The effective electron mass and effective hole mass given here for 9 crystals of four elements were calculated, with PBE as the method and GPAW as the code. The relaxation of the structures was carried out with r2SCAN, before the calculations reported here. The mean atomic mass is not a result of the calculations. It follows directly from the formula.

```
crystal      structure  electron mass (mₑ)  mean atomic mass (u)  hole mass (mₑ)
Zn12Te10SeS         P1                0.09                  90.5            0.23
ZnCd5Se5S           Cm                0.07                  87.9            0.21
CsLiAu2Cl6       I-4m2                0.16                  74.6            0.19
MgCd2HgS4         P3m1                0.11                  72.2            0.31
Ba2TiPbO6       P4/mmm                0.30                  62.6            1.23
BaZr2PbO6         Amm2                0.64                  62.3            1.66
Mg3Zn3Se5S          Cm                0.14                  58.0            0.36
Ba2TiSnO6       P4/mmm                0.40                  53.7            1.09
NaCNO              R3m                0.65                  16.3            2.40
```

In most cases, the crystal with the larger effective hole mass also has the larger effective electron mass. An example that does not fit is Zn12Te10SeS, whose effective hole mass (0.23 mₑ) is larger than that of CsLiAu2Cl6 (0.19 mₑ), although its effective electron mass (0.09 mₑ) is smaller than that of CsLiAu2Cl6 (0.16 mₑ). The largest effective hole mass belongs to NaCNO, at 2.40 mₑ. The smallest belongs to CsLiAu2Cl6, at 0.19 mₑ.